Crystals of two elements: calculated band gaps

The table lists the band gaps of 9 crystals of two elements, calculated with HSE06 in VASP. The crystal structures were relaxed beforehand with a different method, rev-vdW-DF2. The column for mean atomic mass is derived from the formula alone.

```
crystal    structure  band gap (eV)  mean atomic mass (u)
MnCl2           R-3m            4.9                 41.95
SiC            P-6m2            2.4                 20.05
GeO             Pnma            2.1                 44.31
PbSe     zinc blende            1.1                143.09
SiSe2      CdI2 type            1.0                 62.01
BAs            P-6m2            0.9                 42.87
PtTe2      CdI2 type            0.0                150.09
SbS            P-3m1            0.0                 76.91
BSb         P6_3/mmc            0.0                 66.28
```

As a tendency, mean atomic mass and band gap move in opposite directions across these crystals. PbSe has a higher mean atomic mass than BAs (143.09 u against 42.87 u), yet its band gap is larger: 1.1 eV against 0.9 eV.